Calculated maximum shift of a host atom, outward shift of the neighbours and defect formation energy of point defects in crystals that contain germanium

Calculations with GPAW at the PBEsol level yielded the maximum shift of a host atom, outward shift of the neighbours and defect formation energy reported below for 6 point defects in crystals that contain germanium.

```
crystal,crystal structure,defect,max. shift of a host atom (Å),mean outward shift of neighbours (Å),defect formation energy (eV)
BeGeAsP,R3m,"As vacancy, cell of 27 atoms",0.41,0.121,1.845
W2MoSi3Ge3,Cm,"Si vacancy (next to 3 Ge, 2 Mo, 2 Si and 3 W), cell of 26 atoms",0.16,-0.027,2.514
GeSb2Te2Se2,R-3m,"Ge-on-Se antisite, cell of 28 atoms",0.14,-0.075,0.859
Si5Ge6Sn,Pmm2,"Sn-on-Ge antisite (site 4 of 4), cell of 24 atoms",0.13,0.122,0.395
Co4Si3Ge,R3,"Co vacancy (next to 6 Co, 1 Ge and 6 Si), cell of 31 atoms",0.11,-0.031,1.525
Ge2SiN4,Cc,"Si-on-Ge antisite (site 2 of 2), cell of 28 atoms",0.10,-0.094,-2.248
```

The highest defect formation energy in the table is found for the Si vacancy in W2MoSi3Ge3, at 2.514 eV, and the lowest for the Si-on-Ge antisite in Ge2SiN4, at -2.248 eV. The maximum shift of a host atom and the defect formation energy tend to increase together, so that crystals whose maximum shift of a host atom is larger mostly show a higher defect formation energy. For the As vacancy in BeGeAsP and the Si vacancy in W2MoSi3Ge3 the tendency does not hold. With 0.41 Å, the maximum shift of a host atom of the As vacancy in BeGeAsP is larger than the 0.16 Å of the Si vacancy in W2MoSi3Ge3, yet its defect formation energy, 1.845 eV, is lower than 2.514 eV.

All defects are neutral, and their energies refer to atoms exchanged with the pure elements.